Below are 15 films that contain indium with their band gap and ionisation energy. We computed them with PBE+D3(BJ), using GPAW. The structures were relaxed beforehand with PBE.

```
crystal             crystal structure    film  band gap (eV)  ionisation energy (eV)
In3As2P(11-20)                   P3m1   4.3 Å            1.7                   5.110
GaIn2P3(100)                    I-4m2   4.1 Å            1.5                   5.383
AlInP2(11-20)                     R3m   8.1 Å            1.5                   5.546
Ga3In2P5(100)                    Imm2   8.0 Å            1.4                   5.358
InN(110)                  zinc blende   3.6 Å            1.3                   5.438
Al2Ga2InAs2P3(010)                 Cm   8.0 Å            1.3                   5.237
AlIn2As2P(010)                     Cm   8.4 Å            1.3                   5.201
InP(10-10)                   wurtzite  14.6 Å            0.9                   5.095
In4CdAs4S(11-20)                  R3m   8.7 Å            0.9                   5.053
InCuO2(11-20)                    P3m1   3.5 Å            0.9                   4.878
In3Sb2P(100)                    I-4m2   4.5 Å            0.8                   4.594
In2SbAs(11-20)                    R3m   9.1 Å            0.7                   4.735
Ga2InSb2P(11-20)                 P3m1   6.5 Å            0.5                   4.801
InSb(110)                 zinc blende  14.1 Å            0.4                   4.522
GaInSbP(11-20)                   P3m1   6.4 Å            0.4                   4.785
```

- For the 5 crystals that contain antimony, the band gap averages 0.6 eV. The remaining crystals average 1.3 eV.
- In most cases, the crystal with the larger band gap also has the higher ionisation energy.
- Compare In3As2P(11-20) and InN(110). In3As2P(11-20) has a larger band gap (1.7 eV, against 1.3 eV for InN(110)), but a lower ionisation energy (5.110 eV, against 5.438 eV).